## Maximum zone-centre phonon frequency without LO shift and elastic constant C12 of crystals that contain nitrogen

The maximum zone-centre phonon frequency without LO shift and elastic constant C12 of 10 crystals that contain nitrogen were computed at the PBEsol level with the unnamed code. The table below collects the results. The mean atomic mass required no calculation. It was determined from the formula of each crystal.

| crystal | max. phonon at Γ, no LO shift (cm⁻¹) | mean atomic mass (u) | C12 (GPa) |
|---|---|---|---|
| TiTaNbN3 (I4mm) | 618.46 | 61 | 310.80 |
| WSiN2 (P3m1) | 977.24 | 60 | 285.24 |
| ZrHfMo4N6 (P312) | 607.22 | 61 | 201.54 |
| Ga3InN4 (I4/mmm) | 601.01 | 48 | 148.30 |
| ScAl5N6 (P3m1) | 828.51 | 22 | 124.92 |
| GaCu3N (Pm-3m) | 519.75 | 55 | 111.22 |
| SrCuN (P6_3/mmc) | 276.70 | 55 | 76.86 |
| AlGaPN (R3m) | 540.22 | 35 | 65.91 |
| Li5ZrAs2N (P4/mmm) | 601.87 | 32 | 28.34 |
| Sr6GeSN2 (P4/mmm) | 425.52 | 66 | 21.02 |

TiTaNbN3 had the highest elastic constant C12 in the table (310.80 GPa), and Sr6GeSN2 had the lowest elastic constant C12 (21.02 GPa). A higher maximum zone-centre phonon frequency without LO shift generally went together with a higher elastic constant C12. Against this tendency, the elastic constant C12 of Li5ZrAs2N (28.34 GPa) was lower than that of GaCu3N (111.22 GPa), even though its maximum zone-centre phonon frequency without LO shift was higher (601.87 cm⁻¹ against 519.75 cm⁻¹). Ga3InN4 and Li5ZrAs2N had nearly the same maximum zone-centre phonon frequency without LO shift (601.01 cm⁻¹ and 601.87 cm⁻¹), but their elastic constant C12 differed clearly (148.30 GPa against 28.34 GPa).